Table of mean nearest-neighbour distance, formation energy, minimum optical phonon frequency and maximum zone-centre phonon frequency without LO shift, crystals of space group R3m

Listed here are 8 crystals of space group R3m together with their mean nearest-neighbour distance, formation energy, minimum optical phonon frequency and maximum zone-centre phonon frequency without LO shift, each calculated with r2SCAN+rVV10 in VASP.

| crystal | mean nearest-neighbour distance (Å) | formation energy (eV/atom) | min. optical phonon at Γ (cm⁻¹) | max. phonon at Γ, no LO shift (cm⁻¹) |
|---|---|---|---|---|
| GeSb2Te4 | 2.9698 | -0.0983 | 35.2 | 183 |
| MgHgS2 | 2.4921 | -0.8038 | -26.2 | 365 |
| Al2PN | 2.0229 | -0.8462 | 157.8 | 664 |
| InBSbP | 2.1936 | 0.0389 | 66.2 | 685 |
| TaSiC2 | 1.7777 | 0.3421 | -68.5 | 824 |
| NbSiC2 | 1.7700 | 0.3369 | -46.8 | 846 |
| ZrSiC2 | 1.8034 | 0.3032 | -92.0 | 865 |
| SiSnC2 | 1.8225 | 0.5854 | 120.7 | 876 |

SiSnC2 shows the highest formation energy, 0.5854 eV/atom, whereas Al2PN shows the lowest, -0.8462 eV/atom. A higher formation energy generally goes together with a higher maximum zone-centre phonon frequency without LO shift in this table. GeSb2Te4 and Al2PN run against this tendency. GeSb2Te4 has the higher formation energy of the two (-0.0983 eV/atom against -0.8462 eV/atom), yet its maximum zone-centre phonon frequency without LO shift is lower (183 cm⁻¹ against 664 cm⁻¹). Another exception concerns TaSiC2 and ZrSiC2. Of the two, TaSiC2 has the higher formation energy, 0.3421 eV/atom as opposed to 0.3032 eV/atom. Its maximum zone-centre phonon frequency without LO shift, however, is lower than that of ZrSiC2, at 824 cm⁻¹ against 865 cm⁻¹. The mean formation energy is 0.3919 eV/atom among the 4 crystals that contain carbon and -0.4273 eV/atom among those that do not. Negative values in the phonon table denote imaginary frequencies. Their presence indicates that the structure is not stable in this form.